### Crystals that contain vanadium compared by linear thermal expansion coefficient at 300 K, transverse speed of sound and formation energy

All values in the table are calculated. They cover the linear thermal expansion coefficient at 300 K, transverse speed of sound and formation energy of 7 crystals that contain vanadium and come from PET-OMAD-S runs in UPET.

```
crystal        linear thermal expansion at 300 K (×10⁻⁶/K)  transverse speed of sound (km/s)  formation energy (eV/atom)
V3Mo (Fm-3m)                                          8.16                             1.808                       -0.08
V2Sn (I4/mmm)                                         9.59                             2.930                       -0.08
V3Si (Pm-3n)                                          8.45                             3.788                       -0.52
VRuN (P4/nmm)                                         8.29                             4.116                       -0.72
Hf2VB6 (R-3m)                                         6.74                             4.702                       -0.91
V2MoB6 (R-3m)                                         4.65                             5.561                       -0.63
VN (WC type)                                          5.58                             6.306                       -1.41
```

On the whole, the formation energy is lower where the transverse speed of sound is higher. One exception is V2MoB6, whose transverse speed of sound of 5.561 km/s is higher than the 4.116 km/s of VRuN, whilst its formation energy, -0.63 eV/atom, is higher than -0.72 eV/atom.